The data set covers 10 crystals that contain vanadium. For each of them the volume per atom, formation energy and elastic constant C12 were calculated in SevenNet with SevenNet-0, and the results are listed in the table.

```
crystal   structure  volume per atom (Å³)  formation energy (eV/atom)  C12 (GPa)
V4AlSe8       F-43m                  20.9                     -0.7866      39.03
KVS2            R3m                  20.8                     -1.0129      39.86
YVRu2        P4/mmm                  16.5                     -0.2857     149.29
HfVFe2      Heusler                  13.8                     -0.2227     134.19
VMn2Sn      Heusler                  13.7                     -0.0346     153.13
Ta2NbVC2       P3m1                  13.5                     -0.5353     132.09
TaVC           P3m1                  12.9                     -0.5157     136.33
V2C           Fd-3m                  10.9                     -0.4636     174.08
ZrVCN           R3m                  10.8                     -0.9721     212.11
VMoN2          R-3m                   9.5                     -0.6567     338.55
```

Of all entries, VMn2Sn has the highest formation energy, at -0.0346 eV/atom, while KVS2 has the lowest formation energy, at -1.0129 eV/atom. The elastic constants C12 do not follow the formation energies in any clear way across this set.